# Crystals of space group P4/mmm that contain selenium: lattice parameter c and volume per atom

This table gives calculated values of the lattice parameter c and volume per atom for 7 crystals of space group P4/mmm that contain selenium, with every calculation done in VASP at the rVV10 level.

| crystal | c (Å) | volume per atom (Å³) |
|---|---|---|
| CdPbSe2 | 6.0356 | 27.5 |
| CdSnSeS | 5.7532 | 24.9 |
| Hg2SeS | 5.7642 | 23.8 |
| GeSnSe2 | 5.9516 | 26.4 |
| CdSnSe2 | 5.9485 | 26.3 |
| GePbSe2 | 6.0394 | 27.6 |
| CdGeSe2 | 5.7751 | 24.0 |

In most cases, the crystals with a larger lattice parameter c are also the ones whose volume per atom is larger, so the two properties tend to rise together. When Hg2SeS and CdSnSeS are compared, the tendency is reversed: Hg2SeS has the larger lattice parameter c, 5.7642 Å against 5.7532 Å, yet its volume per atom is smaller, 23.8 Å³ against 24.9 Å³.